For 11 crystals of space group P-6m2 we calculated the density and mean nearest-neighbour distance with PBEsol, running VASP, and the results are summarised below. The mean atomic mass follows from the formula alone and needs no calculation.

| crystal | density (g/cm³) | mean nearest-neighbour distance (Å) | mean atomic mass (u) |
|---|---|---|---|
| In3Cu4Au | 9.63 | 2.6146 | 99.5 |
| KPb2PCl2 | 5.46 | 2.9924 | 92.6 |
| ZrW4C5 | 13.67 | 2.1920 | 88.7 |
| Sr2Ag2TeC | 6.14 | 2.7258 | 88.4 |
| Zr4AlIn | 6.73 | 2.8577 | 84.4 |
| MgHfInC | 7.77 | 2.4588 | 82.4 |
| Ni4SiSn | 8.73 | 2.3711 | 63.6 |
| HfTaAl3C4 | 7.97 | 2.0682 | 54.3 |
| Na6BiAs | 3.17 | 2.9994 | 52.7 |
| RbLi2CuS2 | 3.23 | 2.7605 | 37.8 |
| Mg14AlSb | 2.30 | 3.0906 | 30.6 |

The mean nearest-neighbour distance ranges from 2.0682 Å for HfTaAl3C4 to 3.0906 Å for Mg14AlSb. On the whole, the density is lower where the mean nearest-neighbour distance is larger. Not every pair fits. In3Cu4Au has a mean nearest-neighbour distance of 2.6146 Å and HfTaAl3C4 one of 2.0682 Å, yet the density of In3Cu4Au (9.63 g/cm³) is higher than that of HfTaAl3C4 (7.97 g/cm³).